Table of c-axis lattice thermal conductivity at 300 K, minimum optical phonon frequency and Debye temperature for crystals of space group I-42d

For 8 crystals of space group I-42d, I calculated the c-axis lattice thermal conductivity at 300 K, minimum optical phonon frequency and Debye temperature with PET-OMAD-S in UPET, and the results are in the table below.

```
crystal	c-axis lattice thermal conductivity at 300 K (W/(m K))	min. optical phonon at Γ (cm⁻¹)	elastic Debye temperature (K)
SiS2	10.4	113	298.4
GaAlP2	36.9	106	446.0
SiSe2	3.9	64	215.3
GeO2	11.3	153	307.1
NaPN2	12.3	150	785.5
In2BiAs	3.1	28	172.9
SiO2	9.8	130	479.2
ZnBeS2	20.3	113	476.1
```

The highest minimum optical phonon frequency belongs to GeO2 (153 cm⁻¹), while In2BiAs has the lowest (28 cm⁻¹). Broadly speaking, a crystal with a higher Debye temperature also has a higher minimum optical phonon frequency, but the pattern is not strict. Compare SiO2 with GeO2. The Debye temperature of SiO2 is higher (479.2 K against 307.1 K), and still its minimum optical phonon frequency of 130 cm⁻¹ is lower than that of GeO2, which is 153 cm⁻¹.